Here we turn to 8 films with (110) faces. Their mean nearest-neighbour distance, surface energy and work function, as listed in the table, come from calculations with PBE performed in the unnamed plane-wave code.

| crystal | crystal structure | film | mean nearest-neighbour distance (Å) | surface energy (J/m²) | work function (eV) |
|---|---|---|---|---|---|
| AgSe(110) | zinc blende | 19.0 Å | 2.5472 | 0.243 | 5.8 |
| ZnPb(110) | CsCl type | 10.4 Å | 3.0971 | 0.302 | 3.9 |
| CeS(110) | rock salt | 4.0 Å | 2.7510 | 1.212 | 2.6 |
| Li4GaNi5(110) | P4/m | 8.8 Å | 2.4437 | 1.259 | 3.5 |
| ZrHfCrN3(110) | I4mm | 4.5 Å | 2.1314 | 1.260 | 2.7 |
| AlCu3(110) | Fm-3m | 8.3 Å | 2.4864 | 1.354 | 4.6 |
| CoPt(110) | P4/mmm | 9.5 Å | 2.6079 | 2.171 | 5.0 |
| ZrOs(110) | CsCl type | 9.3 Å | 2.7687 | 2.339 | 4.4 |

The work function gives little indication of the surface energy here.